For 10 crystals of space group C2, the band gap and effective hole mass were computed with LDA, using SIESTA. The results are given in the table. We took the structures as relaxed with PBEsol and did not relax them again. Keep in mind that the mean atomic mass is taken from the formula and is not an outcome of the calculations. These results do not establish that every crystal listed can be made. Some exist only as computed structures.

| crystal | band gap (eV) | mean atomic mass (u) | hole mass (mₑ) |
|---|---|---|---|
| AlGaP2Se8 | 0.9 | 65.87 | 0.4 |
| GeSeS | 1.6 | 61.22 | 0.5 |
| KLiTa2O6 | 4.1 | 50.39 | 1.6 |
| Y2TaNbO8 | 3.5 | 48.30 | 1.8 |
| Y2Sc2GaInN6 | 1.0 | 44.69 | 0.9 |
| Na2TaNbO6 | 3.8 | 41.58 | 2.4 |
| NaLiTaNbO6 | 3.8 | 39.98 | 1.8 |
| AlGaP2S8 | 1.7 | 34.59 | 0.7 |
| Mg3ZnGe4O12 | 2.3 | 31.04 | 2.0 |
| ScInSi2O7 | 3.5 | 29.81 | 2.4 |

The mean atomic mass and the effective hole mass tend to move in opposite directions here: a higher mean atomic mass usually comes with a smaller effective hole mass. Compare Y2TaNbO8 with AlGaP2S8. Although Y2TaNbO8 has the higher mean atomic mass (48.30 u versus 34.59 u), its effective hole mass of 1.8 mₑ is larger than the 0.7 mₑ of AlGaP2S8.